Listed below are 18 crystals that contain tin with their maximum zone-centre phonon frequency without LO shift and entropy at 298 K, as obtained from PBEsol calculations in VASP.

```
crystal     structure  max. phonon at Γ, no LO shift (cm⁻¹)  entropy at 298 K (J/(K·mol of atoms))
SiSn            P-6m2                                437.18                                  31.59
SiSnC2          P-4m2                                705.97                                  14.24
LiAlSn   half-Heusler                                281.23                                  29.73
MgSnO3            R-3                                615.38                                  16.71
SiSn      zinc blende                                343.38                                  31.35
LuAuSn   half-Heusler                                143.24                                  42.18
In2Sn    antifluorite                                106.00                                  53.90
Si3Sn           P-4m2                                454.03                                  25.65
TiFe2Sn       Heusler                                271.96                                  25.98
NaSnN          P6_3mc                                522.25                                  27.00
SnO2             Pa-3                                630.36                                  18.61
HfNi2Sn       Heusler                                177.79                                  39.24
SiGe2Sn         P-4m2                                364.80                                  32.10
LuPd2Sn       Heusler                                137.50                                  45.97
LuNi2Sn       Heusler                                173.10                                  39.73
Si3Sn             R3m                                464.72                                  25.31
SiSn3O8          Immm                                797.31                                  16.37
PtSnO4           P2/m                                753.54                                  17.82
```

The highest entropy at 298 K in the table is found for In2Sn (53.90 J/(K·mol of atoms)), the lowest for SiSnC2 (14.24 J/(K·mol of atoms)). For most crystals in the table, a higher maximum zone-centre phonon frequency without LO shift is accompanied by a lower entropy at 298 K. One deviation is found for SiSn (P-6m2) and TiFe2Sn. The maximum zone-centre phonon frequency without LO shift is 437.18 cm⁻¹ for SiSn (P-6m2) and 271.96 cm⁻¹ for TiFe2Sn, while the entropy at 298 K is 31.59 J/(K·mol of atoms) and 25.98 J/(K·mol of atoms), so the entropy at 298 K of SiSn (P-6m2) is higher despite its higher maximum zone-centre phonon frequency without LO shift. The 4 crystals that contain oxygen have a mean entropy at 298 K of 17.38 J/(K·mol of atoms), the remaining ones a mean of 33.14 J/(K·mol of atoms).